For 14 crystals of space group P2_1/m that contain oxygen we calculated the band gaps with HSE06@PBE, using GPAW 26.7.0. The results are collected in the table below. The geometries were taken from earlier relaxations performed with PBEsol. Mean atomic masses were computed from the chemical formulae and do not depend on the calculations.

```
crystal    mean atomic mass (u)  band gap (eV)
Y2Si2O7                    31.5            7.1
Li2CO3                     12.3            7.1
NaClO3                     21.3            6.8
LiClO3                     18.1            6.7
KBrO3                      33.4            5.7
BaSeO3                     52.9            5.1
GeSO3                      30.5            4.4
KIO3                       42.8            4.1
BaHfAl2O6                  46.6            4.0
CdSO3                      38.5            3.9
BaTeO3                     62.6            3.7
CdBiBrO2                   86.7            3.5
MgGe3O4                    38.3            1.9
WMoO6                      47.0            1.8
```

A larger band gap is, on the whole, accompanied by a lower mean atomic mass. BaSeO3 and MgGe3O4 depart from this pattern: with 5.1 eV against 1.9 eV, BaSeO3 has the larger band gap, yet its mean atomic mass of 52.9 u is higher than the 38.3 u found for MgGe3O4.